**Outward shift of the neighbours, maximum shift of a host atom and defect formation energy across gallium vacancies in crystals that contain phosphorus**

Each of the 16 gallium vacancies in crystals that contain phosphorus below appears with its outward shift of the neighbours, maximum shift of a host atom and defect formation energy. The values come from calculations with r2SCAN in the unnamed plane-wave code.

| crystal | crystal structure | defect | mean outward shift of neighbours (Å) | max. shift of a host atom (Å) | defect formation energy (eV) |
|---|---|---|---|---|---|
| Ba2GaSnP | P2_1/m | Ga vacancy, cell of 29 atoms | −1.91 | 1.9 | 1.431 |
| GaIn3SbP3 | R3m | Ga vacancy, cell of 31 atoms | −0.50 | 2.1 | 2.802 |
| Ga3In2P3S3 | Pmm2 | Ga vacancy (next to 3 P and 1 S), cell of 32 atoms | −0.40 | 1.4 | 4.368 |
| Ga4In2Sb3P3 | Pmm2 | Ga vacancy (next to 4 P), cell of 23 atoms | −0.28 | 0.6 | 3.737 |
| AlGaSbP | R3m | Ga vacancy, −2.25% biaxial strain in the (0001) plane, cell of 27 atoms | −0.17 | 0.5 | 2.699 |
| Ga3As2P | I-4m2 | Ga vacancy (next to 2 As and 2 P), cell of 29 atoms | −0.16 | 0.3 | 4.232 |
| Ga2AsP | P-4m2 | Ga vacancy, cell of 31 atoms | −0.15 | 0.3 | 4.328 |
| Al2Ga4P5N | C2 | Ga vacancy (next to 4 P), cell of 35 atoms | −0.14 | 0.3 | 4.552 |
| Ga2InP3 | P6_3mc | Ga vacancy (site 1 of 2), cell of 35 atoms | −0.13 | 0.5 | 4.706 |
| Al5Ga3AsP7 | R3m | Ga vacancy (site 2 of 3), cell of 47 atoms | −0.10 | 0.1 | 5.101 |
| GaInAsP | Pmm2 | Ga vacancy (site 2 of 3), cell of 23 atoms | −0.06 | 0.1 | 4.288 |
| GaPt5P | P4/mmm | Ga vacancy, cell of 27 atoms | −0.02 | 0.0 | 2.401 |
| GaP | R-3m | Ga vacancy, cell of 27 atoms | 0.01 | 0.5 | 3.248 |
| ScAl2GaP4 | P4/mmm | Ga vacancy, +3% biaxial strain in the (001) plane, cell of 31 atoms | 0.08 | 0.1 | 2.244 |
| Ga6PN5 | Cm | Ga vacancy (site 2 of 6), cell of 23 atoms | 0.24 | 0.3 | 6.171 |
| Ga6As3P2N | Cm | Ga vacancy (site 2 of 6), cell of 35 atoms | 0.37 | 0.4 | 4.162 |

The defect formation energy ranges from 1.431 eV for the Ga vacancy in Ba2GaSnP to 6.171 eV for the Ga vacancy in Ga6PN5. Knowing the defect formation energy of a crystal here tells little about its outward shift of the neighbours. A mean defect formation energy of 4.962 eV characterizes the 3 crystals that contain nitrogen, while the remaining crystals average 3.507 eV. The defects are neutral, and their energies refer to atoms exchanged with the pure elements.